## Computed formation energy, lattice thermal conductivity at 300 K, minimum optical phonon frequency and lattice parameter a of crystals with the spinel structure

VASP was used to compute the formation energy, lattice thermal conductivity at 300 K, minimum optical phonon frequency and lattice parameter a of 20 crystals with the spinel structure with PBEsol. The table collects the results.

| crystal | formation energy (eV/atom) | lattice thermal conductivity at 300 K (W/(m K)) | min. optical phonon at Γ (cm⁻¹) | a (Å) |
|---|---|---|---|---|
| Mg2SiO4 | -2.880 | 31.2 | 202 | 8.077 |
| Zn2SiO4 | -2.014 | 8.6 | 95 | 8.161 |
| Mg2GeO4 | -2.452 | 31.8 | 204 | 8.261 |
| ZnGa2O4 | -1.888 | 22.4 | 127 | 8.352 |
| MgGa2O4 | -2.248 | 21.2 | 133 | 8.365 |
| Li2MoO4 | -2.218 | 2.0 | 124 | 8.395 |
| MgRh2O4 | -1.359 | 45.5 | 174 | 8.524 |
| ZnIn2O4 | -1.599 | 18.1 | 76 | 8.934 |
| Na2MoO4 | -2.117 | 2.4 | 113 | 9.090 |
| K2MoO4 | -2.132 | 1.4 | 60 | 9.899 |
| ZnAl2S4 | -1.072 | 12.2 | 122 | 9.975 |
| Mg2SiS4 | -1.050 | 9.0 | 102 | 10.127 |
| MgAl2S4 | -1.232 | 10.8 | 129 | 10.152 |
| Al2CdS4 | -1.004 | 8.0 | 96 | 10.253 |
| Al2HgS4 | -0.879 | 4.0 | 67 | 10.276 |
| ZnAl2Se4 | -0.808 | 9.0 | 86 | 10.557 |
| ZnIn2S4 | -0.652 | 6.3 | 48 | 10.585 |
| MgAl2Se4 | -0.956 | 6.9 | 82 | 10.733 |
| MgIn2S4 | -0.849 | 6.1 | 47 | 10.757 |
| In2CdS4 | -0.630 | 5.4 | 46 | 10.856 |

- The lattice parameter a and the minimum optical phonon frequency tend to move in opposite directions. Where the lattice parameter a is larger, the minimum optical phonon frequency is usually lower.
- Not every crystal fits. MgAl2S4 has a larger lattice parameter a than Zn2SiO4, 10.152 Å against 8.161 Å. Yet its minimum optical phonon frequency is higher, 129 cm⁻¹ against 95 cm⁻¹.
- Mg2SiS4 breaks the pattern too when set beside ZnIn2O4. It has the larger lattice parameter a of the two, 10.127 Å against 8.934 Å. Its minimum optical phonon frequency of 102 cm⁻¹ is still higher than the 76 cm⁻¹ found for ZnIn2O4.
- On average, the minimum optical phonon frequency is 54 cm⁻¹ for the 4 crystals that contain indium, and 120 cm⁻¹ for the others.